Let us work through a set of 18 crystals that contain tantalum. Their Fermi velocity and density of states near the Fermi level were calculated with Elk at the PBE level and are listed below. The atomic positions and cell shapes were taken from a relaxation with PBEsol. One column is different: the mean atomic mass is simply taken from the formula of each crystal.

| crystal | mean Fermi velocity (×10⁵ m/s) | DOS within 0.2 eV of the Fermi level (states/eV per atom) | mean atomic mass (u) |
|---|---|---|---|
| TaNb3 (Fm-3m) | 5.402 | 1.42 | 114.9 |
| Ta2CuRu (I4/mmm) | 4.726 | 0.71 | 131.6 |
| TaNbSi (P3m1) | 5.345 | 0.48 | 100.6 |
| Ta2CuIr (I4/mmm) | 4.490 | 0.74 | 154.4 |
| TaInS2 (P-6m2) | 5.076 | 0.31 | 90.0 |
| HfTaN2 (P-6m2) | 4.917 | 0.32 | 96.9 |
| TaGa3 (I4/mmm) | 3.757 | 0.20 | 97.5 |
| TiTa (CsCl type) | 3.824 | 1.96 | 114.4 |
| TaSi2 (I4/mmm) | 7.687 | 0.27 | 79.0 |
| TaAlIr2 (P4/mmm) | 7.137 | 0.42 | 148.1 |
| TaVC2 (P4/mmm) | 5.294 | 0.49 | 64.0 |
| TiTa (R-3m) | 4.180 | 1.49 | 114.4 |
| TiTa (P-3m1) | 2.987 | 1.42 | 114.4 |
| TaW2Mo (Pmmm) | 7.624 | 0.41 | 161.1 |
| TaNbN (P3m1) | 6.343 | 0.39 | 96.0 |
| TaAl3 (I4/mmm) | 3.441 | 0.15 | 65.5 |
| TaRu (P4/mmm) | 4.999 | 0.98 | 141.0 |
| TaMoC2 (P4/mmm) | 6.962 | 0.45 | 75.2 |

The highest Fermi velocity in the table belongs to TaSi2 (7.687 ×10⁵ m/s). The lowest belongs to TiTa (P-3m1) (2.987 ×10⁵ m/s). The Fermi velocity and the density of states near the Fermi level do not seem to follow each other here in any clear way. TaGa3 and TiTa (CsCl type) are close in Fermi velocity (3.757 ×10⁵ m/s and 3.824 ×10⁵ m/s) and still differ clearly in density of states near the Fermi level (0.20 states/eV per atom and 1.96 states/eV per atom).